### Volume per atom and net spin moment per atom calculated for crystals of space group Immm that contain cobalt

For 8 crystals of space group Immm that contain cobalt, the volume per atom and net spin moment per atom were obtained from PBE calculations carried out in VASP, and the results are compiled below. Mean atomic masses were obtained from the formulae rather than from the calculations.

| crystal | mean atomic mass (u) | volume per atom (Å³) | net moment per atom (μB) |
|---|---|---|---|
| LaCrCo4 | 71 | 14.8 | 1.162 |
| YCrCo4 | 63 | 13.9 | 1.051 |
| YCo10Mo2 | 67 | 12.7 | 0.960 |
| Y3Ga8CoRh2 | 78 | 18.1 | 0.041 |
| Lu3Ga8Co3 | 90 | 16.8 | 0.000 |
| V9Co4NiSi8 | 44 | 12.6 | 0.000 |
| Sc3CoB4 | 30 | 13.1 | 0.000 |
| Lu6AlCo2 | 133 | 22.6 | 0.000 |

Within this table, the net spin moment per atom shows no systematic dependence on the mean atomic mass.